## Crystals that contain indium: effective electron mass, density and effective hole mass

The values of effective electron mass, density and effective hole mass shown here for 13 crystals that contain indium were obtained from calculations with LDA, run in Quantum ESPRESSO.

<table>
<tr><th>crystal</th><th>electron mass (mₑ)</th><th>density (g/cm³)</th><th>hole mass (mₑ)</th></tr>
<tr><td>In2Cu3RhO6 (C2/m)</td><td>0.611</td><td>6.86</td><td>1.10</td></tr>
<tr><td>InBO3 (R-3c)</td><td>0.470</td><td>5.69</td><td>1.46</td></tr>
<tr><td>Al2InAsP2 (P3m1)</td><td>0.339</td><td>3.80</td><td>0.22</td></tr>
<tr><td>ScGa2InO6 (P-3m1)</td><td>0.322</td><td>6.04</td><td>2.20</td></tr>
<tr><td>NaInO2 (R-3m)</td><td>0.279</td><td>5.92</td><td>1.31</td></tr>
<tr><td>AlGaIn2O6 (R3)</td><td>0.246</td><td>6.66</td><td>1.85</td></tr>
<tr><td>AlIn3O6 (R3)</td><td>0.221</td><td>6.95</td><td>2.35</td></tr>
<tr><td>ScGaInN3 (C2/m)</td><td>0.206</td><td>6.93</td><td>0.45</td></tr>
<tr><td>AlIn2P3 (Imm2)</td><td>0.106</td><td>4.21</td><td>0.22</td></tr>
<tr><td>Al2InAs3 (Imm2)</td><td>0.073</td><td>4.56</td><td>0.17</td></tr>
<tr><td>Al3In3As5P (P3m1)</td><td>0.050</td><td>4.72</td><td>0.12</td></tr>
<tr><td>InP (zinc blende)</td><td>0.045</td><td>4.91</td><td>0.11</td></tr>
<tr><td>GaIn7As2P6 (Pm)</td><td>0.030</td><td>5.09</td><td>0.08</td></tr>
</table>

The highest density in the table belongs to AlIn3O6 (6.95 g/cm³), the lowest to Al2InAsP2 (3.80 g/cm³). Crystals with a higher density tend to have a larger effective hole mass as well, though not in every case. A departure from this pattern is seen for GaIn7As2P6 and Al2InAsP2. Their densities are 5.09 g/cm³ and 3.80 g/cm³, so GaIn7As2P6 has the higher density, but the effective hole masses are 0.08 mₑ and 0.22 mₑ, so the effective hole mass of GaIn7As2P6 is smaller. For In2Cu3RhO6 and AlIn3O6, the density is nearly equal (6.86 g/cm³ against 6.95 g/cm³), whereas the effective hole mass differs markedly (1.10 mₑ against 2.35 mₑ).